Table of formation energy, volume per atom and density for crystals that contain bismuth

This table gives the formation energy, volume per atom and density of 7 crystals that contain bismuth as calculated with rSCAN in GPAW 26.7.0. No calculation enters the mean atomic mass, which follows from the composition given by each formula.

```
crystal     structure  mean atomic mass (u)  formation energy (eV/atom)  volume per atom (Å³)  density (g/cm³)
BiTe      zinc blende                 168.3                        0.24                  46.6            5.998
BiTe        rock salt                 168.3                       -0.05                  34.0            8.230
BiSb      zinc blende                 165.4                        0.28                  44.9            6.117
BiTe         P6_3/mmc                 168.3                        0.13                  41.5            6.730
HfRhBi   half-Heusler                 163.5                       -0.74                  21.7           12.509
BiSb        rock salt                 165.4                        0.06                  32.3            8.514
Au2SnBi         P-6m2                 180.4                       -0.05                  24.7           12.138
```

Of all crystals in the table, HfRhBi has the highest density, at 12.509 g/cm³, and BiTe (zinc blende) the lowest, at 5.998 g/cm³. Each crystal's place in the order of density mirrors its place in the order of volume per atom: the first in one is the last in the other, and so on down the table. If only the 3 crystals that contain tellurium are taken, the mean density is 6.986 g/cm³. For the crystals that remain it is 9.819 g/cm³.